## Table of formation energy, mean nearest-neighbour distance and density for crystals that contain carbon

Calculations with MACE-MPA-0, carried out in MACE 0.3.16, yielded the formation energy, mean nearest-neighbour distance and density of the 6 crystals that contain carbon shown in the table.

```
crystal           formation energy (eV/atom)  mean nearest-neighbour distance (Å)  density (g/cm³)
SiCO4 (I-4)                          −1.9813                                1.436             2.67
ZrHf2CN2 (I4mm)                      −1.5859                                2.253            11.23
TaNb7C8 (P2/m)                       −0.5622                                2.241             8.45
Al2Co6C (P4/mmm)                     −0.2342                                2.140             7.21
EuC6 (P6_3/mmc)                      −0.1878                                1.636             4.89
Ge3Sn4C (Amm2)                        0.2946                                2.447             5.68
```

- In most cases, the mean nearest-neighbour distance is larger where the density is higher.
- The tendency is not followed by TaNb7C8 and Ge3Sn4C. Although the density of TaNb7C8 is higher (8.45 g/cm³ against 5.68 g/cm³), its mean nearest-neighbour distance is smaller than that of Ge3Sn4C (2.241 Å against 2.447 Å).
- Among the crystals listed, Ge3Sn4C has the largest mean nearest-neighbour distance, at 2.447 Å, and SiCO4 the smallest, at 1.436 Å.